Below you'll find the minimum direct gaps of 20 crystals that contain oxygen. Everything was calculated in Quantum ESPRESSO at the PBE level. For the structures, we started from ones relaxed with r2SCAN. Just to be clear, the mean atomic mass comes from the formula, not from the calculations. The calculations say nothing about whether each of these crystals can be made, and some of them exist only on paper.

| crystal | mean atomic mass (u) | minimum direct gap (eV) |
|---|---|---|
| TlCuO (P4_322) | 94.6 | 0.54 |
| PbZrO3 (Cmcm) | 69.3 | 2.16 |
| BaSr2Hf3O9 (P4/mmm) | 66.1 | 4.03 |
| ScNbPb2O6 (Pmm2) | 64.8 | 2.42 |
| LaTaO4 (P2/c) | 64.0 | 4.23 |
| ZrSeO (P4/nmm) | 62.1 | 0.63 |
| ZrHf2O6 (P-3m1) | 60.5 | 3.76 |
| ZrHfO4 (P4/nbm) | 55.6 | 3.98 |
| Zr3HfO8 (Amm2) | 48.3 | 4.27 |
| Zr2HfTiO8 (Cmm2) | 44.7 | 2.65 |
| CdGe2SnO7 (C2) | 44.4 | 2.14 |
| Ge2SnS2O4 (P1) | 43.6 | 1.84 |
| LaHO2 (P2_1/m) | 43.0 | 4.17 |
| LaAlO3 (I4/mcm) | 42.8 | 3.67 |
| ZrHfTi2O8 (C2/m) | 41.1 | 2.19 |
| SrCaZr2O6 (P4/mmm) | 40.6 | 3.66 |
| CaZrO3 (cubic perovskite) | 35.9 | 3.66 |
| HfTi2SiO8 (Pm) | 35.9 | 1.78 |
| VPO5 (C2/c) | 23.1 | 1.34 |
| NaNO2 (Imm2) | 17.2 | 2.57 |

Sorting by minimum direct gap doesn't put mean atomic mass in any recognisable order here. The range of minimum direct gap runs from 0.54 eV for TlCuO up to 4.27 eV for Zr3HfO8. Take the 3 crystals that contain lanthanum: mean minimum direct gap 4.02 eV. The others: mean minimum direct gap 2.57 eV.